**Computed volume per atom, density of states near the Fermi level, formation energy and density across crystals that contain lead**

For 9 crystals that contain lead, the volume per atom, density of states near the Fermi level, formation energy and density were calculated with r2SCAN+SOC using the unnamed plane-wave code, and the results are given below.

| crystal | volume per atom (Å³) | DOS within 0.2 eV of the Fermi level (states/eV per atom) | formation energy (eV/atom) | density (g/cm³) |
|---|---|---|---|---|
| Ge2Pb3C (P3m1) | 27.311 | 0.2 | 0.7699 | 7.893 |
| Ge3Pb2C (P3m1) | 24.281 | 0.2 | 0.5761 | 7.344 |
| Si2SnPb5 (P3m1) | 34.818 | 0.2 | 0.2688 | 7.219 |
| PbBi (P4/mmm) | 32.041 | 0.5 | 0.0810 | 10.784 |
| AuPb (NiAs type) | 25.160 | 0.3 | −0.0635 | 13.337 |
| HgPbTeS (P4/mmm) | 27.812 | 0.4 | −0.2554 | 8.470 |
| ThPb2 (P4/nmm) | 31.025 | 0.5 | −0.3643 | 11.533 |
| Th3Pb2 (P4/mbm) | 31.596 | 0.9 | −0.4606 | 11.673 |
| Ti2Pb2P3Cl3 (P-6m2) | 21.030 | 0.5 | −0.7000 | 5.602 |

In this table, the formation energy tends to fall as the density of states near the Fermi level rises. Against this tendency, PbBi combines a higher density of states near the Fermi level than HgPbTeS (0.5 states/eV per atom against 0.4 states/eV per atom) with a formation energy that is higher (0.0810 eV/atom against −0.2554 eV/atom). The highest formation energy in the table belongs to Ge2Pb3C (0.7699 eV/atom), the lowest to Ti2Pb2P3Cl3 (−0.7000 eV/atom).